## Computed gap between filled and empty levels and defect formation energy in point defects in crystals that contain tungsten

For 12 point defects in crystals that contain tungsten I calculated the gap between filled and empty levels and defect formation energy with r2SCAN+D3(BJ), using GPAW, and the following table sets out the results.

```
crystal    crystal structure                                             defect  gap between filled and empty levels (eV)  defect formation energy (eV)
WMoSe2S2                  Pm   S-on-Se antisite (site 4 of 4), cell of 24 atoms                                     0.870                        -0.498
W2Mo2TeS7               P3m1   Mo-on-W antisite (next to 6 S), cell of 36 atoms                                     0.047                        -0.215
W2SeS3                 P-3m1   Se-on-S antisite (site 2 of 3), cell of 36 atoms                                     0.936                         0.560
W2MoTeS5                  Cm          S vacancy (site 2 of 5), cell of 26 atoms                                     0.483                         3.358
WMo3S8                  Pmm2          S vacancy (site 1 of 4), cell of 23 atoms                                     0.439                         3.528
WS2                 P6_3/mmc                  Ar interstitial, cell of 25 atoms                                     0.843                         3.531
W3MoS8                  Pmm2          S vacancy (site 3 of 4), cell of 23 atoms                                     0.528                         3.563
WMoTeSe3                P3m1         Se vacancy (site 1 of 3), cell of 23 atoms                                     0.420                         3.635
WMoSe3S                 P3m1                  S-on-W antisite, cell of 24 atoms                                     0.060                         4.973
W2Mo2Se7S               P3m1  Se-on-W antisite (next to 6 Se), cell of 36 atoms                                     0.000                         5.161
W4Se3S5                   Cm          W vacancy (site 1 of 4), cell of 23 atoms                                     0.056                         5.640
WMoS4                  P-6m2                        W vacancy, cell of 23 atoms                                     0.000                         6.634
```

If I compare two crystals from the table, the one with the larger gap between filled and empty levels more often than not has the lower defect formation energy. Compare the S vacancy in W3MoS8 and the Mo-on-W antisite in W2Mo2TeS7. The gap between filled and empty levels is 0.528 eV for the S vacancy in W3MoS8 and 0.047 eV for the Mo-on-W antisite in W2Mo2TeS7, the defect formation energy 3.563 eV and -0.215 eV. Here the crystal with the larger gap between filled and empty levels has the higher defect formation energy, contrary to the trend. At one end of the range in defect formation energy stands the W vacancy in WMoS4 with 6.634 eV, at the other the S-on-Se antisite in WMoSe2S2 with -0.498 eV. All defects here carry no charge. Their energies assume that atoms are exchanged with the pure elements.